The table lists the calculated defect formation energy and density of states near the Fermi level of 14 point defects in crystals that contain silicon, obtained with PBEsol in Quantum ESPRESSO.

| crystal | crystal structure | defect | defect formation energy (eV) | DOS within 0.4 eV of the Fermi level (states/eV per atom) |
|---|---|---|---|---|
| SiSn | R3m | O interstitial, cell of 31 atoms | -3.82 | 0.108 |
| BaSi | Cmcm | N interstitial, cell of 29 atoms | -1.03 | 0.427 |
| TaNiSi | half-Heusler | Ni-on-Ta antisite, cell of 24 atoms | -0.32 | 0.518 |
| HfCoNiSi2 | I-4m2 | Ni-on-Si antisite, cell of 25 atoms | 1.42 | 0.675 |
| Pd5PtSi3 | Amm2 | Pd vacancy (site 3 of 3), cell of 26 atoms | 1.46 | 0.212 |
| TaSiC2 | P3m1 | C vacancy (site 6 of 6), cell of 35 atoms | 1.55 | 0.306 |
| Zr3W2Si3 | P6_3/mcm | W-on-Zr antisite, cell of 32 atoms | 1.85 | 0.580 |
| TiNbSi4 | Amm2 | Nb vacancy, cell of 29 atoms | 1.86 | 0.309 |
| PdPtSi | I-4m2 | Si-on-Pt antisite, +3% biaxial strain in the (001) plane, cell of 24 atoms | 2.01 | 0.428 |
| NiMoSi | half-Heusler | Si vacancy, cell of 23 atoms | 2.65 | 1.204 |
| W2MoSi6 | Fmmm | Si vacancy (next to 3 Mo, 5 Si and 2 W), cell of 26 atoms | 3.06 | 0.344 |
| BaMg4Si3 | P4/mmm | Ba vacancy, cell of 31 atoms | 3.16 | 0.232 |
| MoSiGe | I4mm | Mo vacancy, cell of 26 atoms | 3.17 | 0.183 |
| ZrTi3Si8 | Cm | Si-on-Ti antisite (site 1 of 2), cell of 24 atoms | 4.32 | 0.307 |

Among these crystals, the Si-on-Ti antisite in ZrTi3Si8 has the highest defect formation energy, at 4.32 eV, and the O interstitial in SiSn the lowest defect formation energy, at -3.82 eV. For these crystals, density of states near the Fermi level and defect formation energy are not clearly related. For the 3 crystals that contain molybdenum, the mean defect formation energy is 2.96 eV, compared with 1.13 eV for the rest.